# Bulk modulus, shear modulus, volume per atom and Debye temperature of crystals of four elements

The bulk modulus, shear modulus, volume per atom and Debye temperature were calculated for 14 crystals of four elements. The method is PET-MAD-S 1.6. The program is UPET 0.3.1.

| crystal | structure | bulk modulus (GPa) | shear modulus (GPa) | volume per atom (Å³) | elastic Debye temperature (K) |
|---|---|---|---|---|---|
| Al2B4AsP5 | Pmm2 | 121.2 | 89.7 | 14.577 | 723.45 |
| Y3Sc3AlN7 | Cm | 161.0 | 119.1 | 12.483 | 691.60 |
| Ti2WMoC4 | C2/m | 261.4 | 148.7 | 10.213 | 633.96 |
| NbMoSi3C5 | Cm | 191.3 | 81.6 | 11.607 | 608.66 |
| ZrHf5C2N4 | C2/m | 213.4 | 154.3 | 12.048 | 509.96 |
| Si4Ge4SnC | Cm | 85.7 | 54.7 | 19.778 | 426.42 |
| Cu2SiSeS2 | Imm2 | 75.9 | 32.3 | 18.536 | 338.88 |
| LuYSe2F2 | R-3m | 73.2 | 34.8 | 20.495 | 287.38 |
| In10Sb3As6P | P1 | 52.1 | 23.6 | 29.932 | 221.47 |
| AlGaIn2Sb4 | I-42m | 45.0 | 23.2 | 32.029 | 219.07 |
| ZnAg2SnS4 | Pmn2_1 | 56.8 | 14.9 | 23.020 | 209.30 |
| Ba4CdSnAs4 | Cm | 34.3 | 18.5 | 33.402 | 190.78 |
| Ge4Sn4Te7Se | Cm | 25.8 | 16.4 | 30.450 | 175.61 |
| Cd2PbTe2Se | Cm | 30.9 | 11.8 | 33.572 | 141.60 |

The bulk modulus ranges from 25.8 GPa for Ge4Sn4Te7Se to 261.4 GPa for Ti2WMoC4. The volume per atom and the bulk modulus tend to move in opposite directions. A larger volume per atom mostly goes with a lower bulk modulus.

The tendency does not hold for Ba4CdSnAs4 and Ge4Sn4Te7Se. The volume per atom of Ba4CdSnAs4 is larger (33.402 Å³, against 30.450 Å³ for Ge4Sn4Te7Se). Its bulk modulus is higher (34.3 GPa, against 25.8 GPa). The mean bulk modulus is 187.9 GPa for the crystals that contain carbon. There are 4 of them. The mean for all other crystals is 67.6 GPa.